11 crystals that contain mercury. Columns: volume per atom and density. Values calculated with PBE, run in VASP. The mean atomic mass column comes from the formula, not from the calculations.

```json
[
  {"crystal": "HgOs", "structure": "rock salt", "volume per atom (Å³)": 20.0, "density (g/cm³)": 16.19, "mean atomic mass (u)": 195.4},
  {"crystal": "ZnHg", "structure": "WC type", "volume per atom (Å³)": 21.2, "density (g/cm³)": 10.43, "mean atomic mass (u)": 133.0},
  {"crystal": "TbHgB4", "structure": "P2/m", "volume per atom (Å³)": 11.8, "density (g/cm³)": 9.41, "mean atomic mass (u)": 67.1},
  {"crystal": "Cd3HgTe4", "structure": "P4/mmm", "volume per atom (Å³)": 28.9, "density (g/cm³)": 7.53, "mean atomic mass (u)": 131.0},
  {"crystal": "Hg2Ge3", "structure": "Pm-3m", "volume per atom (Å³)": 29.1, "density (g/cm³)": 7.06, "mean atomic mass (u)": 123.8},
  {"crystal": "Hg2H", "structure": "F-43m", "volume per atom (Å³)": 32.3, "density (g/cm³)": 6.90, "mean atomic mass (u)": 134.1},
  {"crystal": "Hg3SI", "structure": "P4mm", "volume per atom (Å³)": 39.5, "density (g/cm³)": 6.39, "mean atomic mass (u)": 152.1},
  {"crystal": "Pr4Hg", "structure": "P6/mmm", "volume per atom (Å³)": 49.5, "density (g/cm³)": 5.12, "mean atomic mass (u)": 152.8},
  {"crystal": "Al3HgF4", "structure": "Im-3m", "volume per atom (Å³)": 15.7, "density (g/cm³)": 4.74, "mean atomic mass (u)": 44.7},
  {"crystal": "BaHgI4", "structure": "P4mm", "volume per atom (Å³)": 49.4, "density (g/cm³)": 4.74, "mean atomic mass (u)": 140.9},
  {"crystal": "RbHg", "structure": "WC type", "volume per atom (Å³)": 50.9, "density (g/cm³)": 4.66, "mean atomic mass (u)": 143.0}
]
```

Of all entries, RbHg has the largest volume per atom and TbHgB4 the smallest (50.9 Å³ and 11.8 Å³). Where the density is higher, the volume per atom is mostly smaller. Hg2Ge3 and Al3HgF4 go against the trend. Density: 7.06 g/cm³ and 4.74 g/cm³. Volume per atom: 29.1 Å³ and 15.7 Å³, so the volume per atom of Hg2Ge3 is larger. For Hg2Ge3 the volume per atom is larger than for Al3HgF4, yet Hg2Ge3 has the higher density. Its atoms weigh 123.8 u on average, those of Al3HgF4 44.7 u. Expect densities slightly below measured values, since PBE usually gives slightly larger volumes.